## The band gaps of crystals that contain oxygen

For 12 crystals that contain oxygen, the band gaps were calculated with LDA using VASP, and the results are collected in the following table. The geometries were taken from an earlier relaxation with PBE. Unlike the other columns, the mean atomic mass does not come from the calculations. It is fixed by the formula of each crystal.

```
crystal,structure,band gap (eV),mean atomic mass (u)
FeO,NiAs type,0.000,35.92
BaSrZr2O6,Amm2,3.116,50.34
Ba3SiO5,I4/mcm,3.377,57.79
BaCaNb2O6,P4mm,0.000,45.92
TiTaO4,Cmmm,0.000,48.80
Hf2TiO6,Immm,1.536,55.65
Cr3GeO8,Pmmm,0.000,29.72
NbAlO4,Imm2,3.627,30.65
NbCrO4,Cmmm,0.000,34.82
LiAg3O2,R-3m,0.886,60.42
SbPO5,C2/c,2.504,33.25
NaAuO2,C2/m,0.924,62.99
```

Within this set, the mean atomic mass of a crystal gives little indication of its band gap.

As a rule, LDA underestimates band gaps relative to measurement.